# Comparing minimum direct gaps in crystals with the rutile structure

The table below collects the minimum direct gaps for 6 crystals with the rutile structure, computed with HSE06 in the unnamed code. Just so it's clear where the structures come from, they had been relaxed with r2SCAN beforehand, not with the method used for these values. The mean atomic mass column isn't a calculated result, since it simply follows from the formula.

| crystal | minimum direct gap (eV) | mean atomic mass (u) |
|---|---|---|
| SiO2 | 7.66 | 20.0 |
| HfO2 | 5.63 | 70.2 |
| ZrO2 | 5.23 | 41.1 |
| GeO2 | 3.74 | 34.9 |
| TiO2 | 3.38 | 26.6 |
| SnO2 | 2.84 | 50.2 |

Of all the crystals here, SiO2 gives the largest minimum direct gap, 7.66 eV, and SnO2 the smallest minimum direct gap, 2.84 eV. Here the minimum direct gap doesn't say much about the mean atomic mass, and the two don't line up in any clear way. For SiO2 7.66 eV, GeO2 3.74 eV, SnO2 2.84 eV, where one element steps down a group, the minimum direct gap decreases from each crystal to the next.